## Crystals that contain sulfur: mean nearest-neighbour distance and band gap

Listed below are the mean nearest-neighbour distance and band gap of 15 crystals that contain sulfur. The numbers come from calculations with HSE06+D3 as the method and VASP as the code. No calculation enters the mean atomic mass, which follows from the composition given by each formula.

<table>
<tr><th>crystal</th><th>mean atomic mass (u)</th><th>mean nearest-neighbour distance (Å)</th><th>band gap (eV)</th></tr>
<tr><td>H2C10SO2F4 (P-1)</td><td>13.80</td><td>1.308</td><td>4.13</td></tr>
<tr><td>SF6 (Im-3m)</td><td>20.86</td><td>1.563</td><td>9.32</td></tr>
<tr><td>AgCSN (P2_1/m)</td><td>41.49</td><td>1.608</td><td>3.19</td></tr>
<tr><td>GeSeS (Pc)</td><td>61.22</td><td>2.267</td><td>2.77</td></tr>
<tr><td>HfTiS6 (Pm)</td><td>52.34</td><td>2.270</td><td>1.43</td></tr>
<tr><td>SiSeS (P2/m)</td><td>46.37</td><td>2.342</td><td>1.28</td></tr>
<tr><td>Al2SeS (Cm)</td><td>41.25</td><td>2.352</td><td>2.29</td></tr>
<tr><td>HgS (Pnma)</td><td>116.33</td><td>2.356</td><td>2.70</td></tr>
<tr><td>Si4Se7S (P3m1)</td><td>58.10</td><td>2.397</td><td>1.15</td></tr>
<tr><td>PtSnS4 (P2/m)</td><td>73.67</td><td>2.407</td><td>1.98</td></tr>
<tr><td>Zr2PtS6 (P-31m)</td><td>63.32</td><td>2.444</td><td>2.07</td></tr>
<tr><td>ZrHf4S10 (C2/m)</td><td>75.05</td><td>2.533</td><td>1.91</td></tr>
<tr><td>Sn4TeS7 (P3m1)</td><td>68.91</td><td>2.589</td><td>1.54</td></tr>
<tr><td>Al2Bi2Te3S3 (Pm)</td><td>95.09</td><td>2.609</td><td>0.94</td></tr>
<tr><td>InBi3S6 (R3m)</td><td>93.41</td><td>2.706</td><td>1.60</td></tr>
</table>

No crystal here exceeds InBi3S6 in mean nearest-neighbour distance, which reaches 2.706 Å, and none falls below H2C10SO2F4, which comes to 1.308 Å. In most pairs of crystals, the one with the larger mean nearest-neighbour distance also has the higher mean atomic mass. The tendency does not hold for Sn4TeS7 compared with HgS. With 2.589 Å its mean nearest-neighbour distance is larger than the 2.356 Å of HgS, while its mean atomic mass of 68.91 u is lower than 116.33 u. The comparison of Al2SeS with GeSeS shows yet another exception of the same kind. With 2.352 Å, Al2SeS has the larger mean nearest-neighbour distance (against 2.267 Å for GeSeS), and still its mean atomic mass, 41.25 u, is lower than the 61.22 u obtained for GeSeS. With a mean nearest-neighbour distance of 2.356 Å for HgS and 2.397 Å for Si4Se7S, the two crystals are almost alike in this respect, yet their mean atomic mass differs markedly, 116.33 u compared with 58.10 u.